**Table of formation energy, lattice parameter a, band gap and density across crystals with the cubic perovskite structure**

The following table gives calculated formation energy, lattice parameter a, band gap and density for 7 crystals with the cubic perovskite structure. The calculations used LDA and were carried out in CP2K.

```
crystal  formation energy (eV/atom)  a (Å)  band gap (eV)  density (g/cm³)
LaCuO3                        -2.28  3.804          0.000             7.55
LaTiO3                        -3.56  3.879          0.000             6.68
LaScO3                        -3.69  3.995          2.595             6.04
CsCdF3                        -2.59  4.413          3.045             5.84
RbPbBr3                       -1.48  5.748          1.334             4.66
RbGeBr3                       -1.38  5.370          0.196             4.27
RbCaBr3                       -2.28  5.531          3.893             3.59
```

The table shows an inverse tendency between density and lattice parameter a. A higher density mostly comes with a smaller lattice parameter a. When RbPbBr3 and RbGeBr3 are compared, the tendency is reversed: RbPbBr3 has the higher density, 4.66 g/cm³ against 4.27 g/cm³, yet its lattice parameter a is larger, 5.748 Å against 5.370 Å. Of the crystals listed, RbPbBr3 has the largest lattice parameter a (5.748 Å) and LaCuO3 has the smallest lattice parameter a (3.804 Å).